Films that contain ruthenium: work function and density of states near the Fermi level

For this report, the work function and density of states near the Fermi level of 7 films that contain ruthenium were calculated with PBEsol using VASP, and the results are collected in the following table. These calculations start from crystal structures which had been relaxed with PBE beforehand.

| crystal | crystal structure | film | work function (eV) | DOS within 0.2 eV of the Fermi level (states/eV per atom) |
|---|---|---|---|---|
| ZrCrRu2(110) | P4/mmm | 8.9 Å | 4.295 | 1.3 |
| Al4CoRu(11-20) | R-3m | 4.1 Å | 4.306 | 0.6 |
| NiIrRu2Ge2(001) | P-4m2 | 6.2 Å | 4.605 | 1.4 |
| TiTaRu2(110) | P4/mmm | 6.6 Å | 4.672 | 0.8 |
| NbAlRu2(110) | Heusler | 4.4 Å | 4.697 | 0.8 |
| NiPtRu2(010) | C2/m | 8.1 Å | 4.875 | 1.7 |
| NiRu2Si6(100) | Immm | 7.7 Å | 4.932 | 0.4 |

Comparing the density of states near the Fermi level with the work function, no clear relation between the two can be seen for these crystals. The two ends of the range of density of states near the Fermi level are NiPtRu2(010), with the highest density of states near the Fermi level of 1.7 states/eV per atom, and NiRu2Si6(100), with the lowest density of states near the Fermi level of 0.4 states/eV per atom.